Calculated density of states near the Fermi level, distance to the site's neighbours and substitution energy of point defects in crystals that contain titanium

This page gives calculated density of states near the Fermi level, distance to the site's neighbours and substitution energy for 6 point defects in crystals that contain titanium. The calculations were done in VASP at the PBE level.

```
crystal    crystal structure                      defect  DOS within 0.4 eV of the Fermi level (states/eV per atom)  mean distance to neighbours (Å)  substitution energy (eV)
TiTaSi2C4               P3m1  Pb-doped, cell of 32 atoms                                                      0.234                             2.24                       4.4
TiAl                 WC type  Pb-doped, cell of 36 atoms                                                      1.087                             2.96                       0.9
TiTaNi4                F-43m  Zr-doped, cell of 24 atoms                                                      1.251                             2.88                      −0.1
TiNbCo4                F-43m  Ta-doped, cell of 24 atoms                                                      1.511                             2.80                      −0.2
TiTaSi4                 Amm2  Al-doped, cell of 30 atoms                                                      0.385                             2.64                      −0.3
Ti                       fcc  Sn-doped, cell of 27 atoms                                                      1.574                             2.96                      −1.4
```

The density of states near the Fermi level ranges from 0.234 states/eV per atom for Pb-doped TiTaSi2C4 up to 1.574 states/eV per atom for Sn-doped Ti. On the whole, the density of states near the Fermi level and the distance to the site's neighbours go up together: a higher density of states near the Fermi level tends to come with a larger distance to the site's neighbours. The trend breaks for Ta-doped TiNbCo4 and Pb-doped TiAl. Ta-doped TiNbCo4 has a density of states near the Fermi level of 1.511 states/eV per atom and Pb-doped TiAl one of 1.087 states/eV per atom, yet the distance to the site's neighbours is 2.80 Å for Ta-doped TiNbCo4 and 2.96 Å for Pb-doped TiAl, so smaller for Ta-doped TiNbCo4. Looking at the 3 crystals that contain tantalum, their density of states near the Fermi level averages 0.623 states/eV per atom. The other crystals average 1.391 states/eV per atom.